Band gap and effective hole mass of crystals that contain sulfur

Using optPBE-vdW as implemented in VASP, we obtain the band gap and effective hole mass of 7 crystals that contain sulfur, shown in the table. Only the mean atomic mass derives from the formula itself, not from the calculations.

| crystal | band gap (eV) | hole mass (mₑ) | mean atomic mass (u) |
|---|---|---|---|
| W4Te5S3 (Cm) | 0.8 | 1.772 | 122 |
| SiTeS (Ima2) | 1.0 | 1.073 | 63 |
| Hf3SeS5 (R3) | 1.1 | 0.800 | 86 |
| Sn3SeS5 (R3) | 1.1 | 1.085 | 66 |
| Al2Si2TeS (P2/m) | 1.2 | 0.435 | 45 |
| HgS (P3_221) | 1.4 | 1.448 | 116 |
| Zn3Be2Se4S (I-4m2) | 1.8 | 0.356 | 56 |

A larger effective hole mass largely goes together with a higher mean atomic mass, though not for every pair of crystals. The tendency does not hold for SiTeS and Hf3SeS5. With an effective hole mass of 1.073 mₑ, SiTeS exceeds Hf3SeS5 (0.800 mₑ) in this respect, but its mean atomic mass of 63 u is lower than that of Hf3SeS5, which is 86 u.